Poisson's ratio, Debye temperature and density for crystals of space group C2/m that contain oxygen

Listed: Poisson's ratio, Debye temperature and density of 6 crystals of space group C2/m that contain oxygen. All values were calculated with SevenNet-l3i5 in SevenNet.

```
crystal	Poisson's ratio	elastic Debye temperature (K)	density (g/cm³)
HfRuPb2O6	0.384	300	9.8
Sr2HfRuO6	0.353	398	6.9
Ca2HfTeO6	0.298	462	5.9
Mg4Zn2CdO7	0.295	574	5.1
Ca2ZrTeO6	0.305	499	4.7
Ca2TiTeO6	0.314	527	4.6
```

As a rule, the Debye temperature falls as the density rises in this table. Against the tendency, the Debye temperature of Mg4Zn2CdO7 is higher than that of Ca2ZrTeO6 (574 K against 499 K), although Mg4Zn2CdO7 has the higher density (5.1 g/cm³ against 4.7 g/cm³). Ca2TiTeO6 527 K, Ca2ZrTeO6 499 K, Ca2HfTeO6 462 K: one element moves down its group of the periodic table, and the Debye temperature decreases each time. Of all entries, the Debye temperature is highest for Mg4Zn2CdO7, at 574 K, and lowest for HfRuPb2O6, at 300 K. Averaged over the 3 crystals that contain hafnium, the Debye temperature is 387 K. Over the remaining crystals it is 533 K. It is not shown by these calculations that all of the crystals can be made. Some exist only on paper.